A table of elastic constant C44 and bulk modulus for crystals of space group I-4m2

The table lists the elastic constant C44 and bulk modulus of 14 crystals of space group I-4m2, calculated with PBEsol in the unnamed code. The mean atomic mass was not calculated with the method above. It follows from the chemical formula.

| crystal | mean atomic mass (u) | C44 (GPa) | bulk modulus (GPa) |
|---|---|---|---|
| In2CuBiSe2 | 110.0 | 17.36 | 50.15 |
| Cu2PtRh | 106.3 | 111.05 | 224.00 |
| In2CuSbSe2 | 95.5 | 25.94 | 53.81 |
| In2CuAsSe2 | 87.7 | 31.53 | 60.10 |
| VWC | 82.3 | 128.72 | 249.03 |
| Ga3Sb2P | 80.6 | 44.06 | 59.63 |
| SrCuPdGe2 | 80.6 | 35.53 | 86.49 |
| GaIn2As2N | 77.2 | 43.46 | 78.13 |
| ZrHf2TiN4 | 69.0 | 132.39 | 278.37 |
| NbAl2Ni | 51.4 | 50.89 | 151.92 |
| Ga3In2N5 | 50.9 | 109.46 | 163.86 |
| ScTaO4 | 48.3 | 32.78 | 177.05 |
| Hf2TiSiO8 | 46.7 | 58.72 | 217.19 |
| CaCoNiSi2 | 42.8 | 86.35 | 118.51 |

The elastic constant C44 and the bulk modulus tend to rise together: a higher elastic constant C44 usually goes with a higher bulk modulus. The tendency does not hold for Ga3Sb2P and ScTaO4. Although the elastic constant C44 of Ga3Sb2P is higher (44.06 GPa against 32.78 GPa), its bulk modulus is lower (59.63 GPa against 177.05 GPa). The elastic constant C44 ranges from 17.36 GPa for In2CuBiSe2 to 132.39 GPa for ZrHf2TiN4. Taking the 3 crystals that contain selenium separately, their mean elastic constant C44 is 24.94 GPa, compared with 75.76 GPa for the remaining crystals.